# Band gaps for a set of crystals of space group P4mm that contain oxygen

The table lists the band gaps of 14 crystals of space group P4mm that contain oxygen, calculated with HSEsol in VASP. The calculations used structures relaxed at the PBEsol level. The mean atomic masses listed are formula-based values, not calculation results.

| crystal | mean atomic mass (u) | band gap (eV) |
|---|---|---|
| SrTi2PbO6 | 49 | 3.2 |
| TiGeO3 | 34 | 2.6 |
| CdSnO2 | 66 | 1.2 |
| HfPbO3 | 87 | 3.2 |
| Ti2SnPb3O9 | 65 | 2.8 |
| CaSnO2 | 48 | 2.3 |
| BaSrTi2O6 | 42 | 3.2 |
| NaTi2BiO6 | 42 | 3.7 |
| HfSnPb2O6 | 81 | 3.4 |
| SrSnO2 | 60 | 1.7 |
| WMoO6 | 47 | 1.2 |
| HfTi2Pb3O9 | 69 | 2.7 |
| BaSnO2 | 72 | 1.4 |
| ZrTi2Pb3O9 | 64 | 2.8 |

The band gap decreases steadily in the series CaSnO2 2.3 eV, SrSnO2 1.7 eV, BaSnO2 1.4 eV. Mean atomic mass and band gap show no systematic correlation here.